### Outward shift of the neighbours, gap between filled and empty levels and maximum shift of a host atom across a set of point defects in crystals that contain silicon

The following table summarises calculated outward shift of the neighbours, gap between filled and empty levels and maximum shift of a host atom for 7 point defects in crystals that contain silicon, obtained with r2SCAN in VASP.

| crystal | crystal structure | defect | mean outward shift of neighbours (Å) | gap between filled and empty levels (eV) | max. shift of a host atom (Å) |
|---|---|---|---|---|---|
| Si6Ge | R3m | Si vacancy (site 1 of 12), cell of 41 atoms | −0.2 | 0.000 | 0.3 |
| Si2Ge | Pm | Si vacancy (site 1 of 8), cell of 23 atoms | 0.0 | 0.000 | 0.3 |
| SiGe | P-6m2 | Si vacancy, cell of 35 atoms | −0.2 | 0.000 | 0.2 |
| Si | Ia-3 | Si vacancy, cell of 31 atoms | −0.4 | 0.000 | 1.1 |
| Si3As4 | P-43m | Si-on-As antisite, cell of 56 atoms | 0.0 | 0.000 | 0.1 |
| SiGe2 | P3m1 | Ge vacancy (site 6 of 8), cell of 35 atoms | −0.4 | 0.000 | 0.4 |
| Si5Ge3Sn2 | Cm | Si-on-Sn antisite (next to 2 Ge and 2 Si), cell of 30 atoms | −0.2 | 0.421 | 0.2 |

On the whole, the outward shift of the neighbours runs against the maximum shift of a host atom, with crystals of larger maximum shift of a host atom mostly showing a smaller outward shift of the neighbours. A counterexample is provided by the Si vacancy in Si2Ge, whose maximum shift of a host atom of 0.3 Å is larger than the 0.2 Å of the Si vacancy in SiGe, while its outward shift of the neighbours of 0.0 Å is larger than that of the Si vacancy in SiGe, which is −0.2 Å.